**Calculated density and lattice parameter a for crystals of space group P3m1 that contain tellurium**

The following table covers 10 crystals of space group P3m1 that contain tellurium. It shows their calculated density and lattice parameter a, obtained with SCAN in VASP 6.6.1. The mean atomic mass is not a calculated result. It follows directly from the formula of each crystal.

| crystal | density (g/cm³) | mean atomic mass (u) | a (Å) |
|---|---|---|---|
| Mg2TeS | 3.13 | 52.1 | 4.276 |
| MgCdTeS | 4.26 | 74.1 | 4.347 |
| MgZnTe2 | 4.64 | 86.2 | 4.413 |
| Zn2TeS | 5.08 | 72.6 | 4.058 |
| MgCd2Te3 | 5.08 | 105.3 | 4.605 |
| Cd2TeS | 5.35 | 96.1 | 4.375 |
| Cd3TeSeS | 5.42 | 96.0 | 4.363 |
| ZnCdTe2 | 5.72 | 108.2 | 4.438 |
| HgZnTe2 | 6.98 | 130.3 | 4.426 |
| Hg2TeS | 7.78 | 140.2 | 4.383 |

The mean atomic mass and the lattice parameter a tend to move together. A crystal with a higher mean atomic mass usually has a larger lattice parameter a as well. Hg2TeS and MgCd2Te3 go against this tendency. Hg2TeS has the higher mean atomic mass of the two (140.2 u and 105.3 u), but its lattice parameter a of 4.383 Å is smaller than that of MgCd2Te3, which is 4.605 Å. Likewise, compare Cd2TeS with MgZnTe2. The mean atomic mass is higher for Cd2TeS, at 96.1 u rather than 86.2 u. The lattice parameter a does not follow this order. It is smaller for Cd2TeS, 4.375 Å against 4.413 Å. It helps to look at a subset. Among the crystals, 6 contain sulfur. Their mean lattice parameter a is 4.300 Å, against 4.471 Å for the remaining ones.